## Electron affinity and ionisation energy for films that contain sulfur

Calculated values (revPBE, SIESTA 5.4.2) of the electron affinity and ionisation energy are listed for 6 films that contain sulfur. Structures: relaxed with PBE before these calculations.

```
crystal	crystal structure	film	electron affinity (eV)	ionisation energy (eV)
LaSO(110)	Cmce	8.2 Å	1.383	3.4
KMnS2(001)	C2/c	4.9 Å	2.632	3.6
Pb4SeS3(10-10)	R-3m	4.9 Å	3.148	4.6
Mn2HgS3(100)	Imm2	6.1 Å	4.249	4.3
Pb2SeS(110)	P4/mmm	12.2 Å	3.105	4.4
Zn2CdSeS2(100)	Imm2	8.0 Å	3.501	5.7
```

Electron affinity: maximum 4.249 eV (Mn2HgS3(100)), minimum 1.383 eV (LaSO(110)). Electron affinity and ionisation energy mostly rise together: a larger electron affinity usually means a higher ionisation energy. Counterexample: Mn2HgS3(100) and Pb4SeS3(10-10). Electron affinity: 4.249 eV and 3.148 eV. Ionisation energy: 4.3 eV and 4.6 eV. So Mn2HgS3(100) has the larger electron affinity and yet the lower ionisation energy.